**Table of band gap, formation energy and mean nearest-neighbour distance for crystals that contain selenium**

The table lists 10 crystals that contain selenium. For each, it gives the band gap, formation energy and mean nearest-neighbour distance. The values were calculated with r2SCAN in VASP 6.6.1.

| crystal | structure | band gap (eV) | formation energy (eV/atom) | mean nearest-neighbour distance (Å) |
|---|---|---|---|---|
| Zn3Be2Se4S | R3m | 2.64 | -0.86 | 2.301 |
| ZnGa4CdSe8 | C2 | 1.93 | -0.75 | 2.438 |
| K6NbAsSe8 | R3 | 1.77 | -1.15 | 2.717 |
| Zn3Cd6HgTe8Se2 | C2 | 0.93 | -0.55 | 2.692 |
| Ge7Te3Se3S | Cm | 0.49 | -0.09 | 2.588 |
| ZrZnCu2Se4 | Ama2 | 0.40 | -0.78 | 2.425 |
| Ge5TeSe4 | C2/m | 0.17 | -0.10 | 2.755 |
| WSnTe3Se | C2/m | 0.00 | -0.10 | 2.698 |
| HgSnTeSe | Pm | 0.00 | -0.23 | 2.866 |
| Sn2Pb2TeSe2S | P4/mmm | 0.00 | -0.46 | 2.993 |

Among the crystals that contain tellurium, 6 in all, the band gap averaged 0.27 eV. The remaining crystals averaged 1.69 eV. Band gap and mean nearest-neighbour distance tended to move in opposite directions. A larger band gap usually came with a smaller mean nearest-neighbour distance. Compare K6NbAsSe8 with ZrZnCu2Se4. The band gap of K6NbAsSe8 was 1.77 eV, that of ZrZnCu2Se4 was 0.40 eV. The mean nearest-neighbour distance came to 2.717 Å and 2.425 Å. So the mean nearest-neighbour distance of K6NbAsSe8 was larger, against the tendency. The same happened with Ge5TeSe4 and WSnTe3Se. Ge5TeSe4 had a larger band gap (0.17 eV for Ge5TeSe4, 0.00 eV for WSnTe3Se). But its mean nearest-neighbour distance was larger, at 2.755 Å compared with 2.698 Å.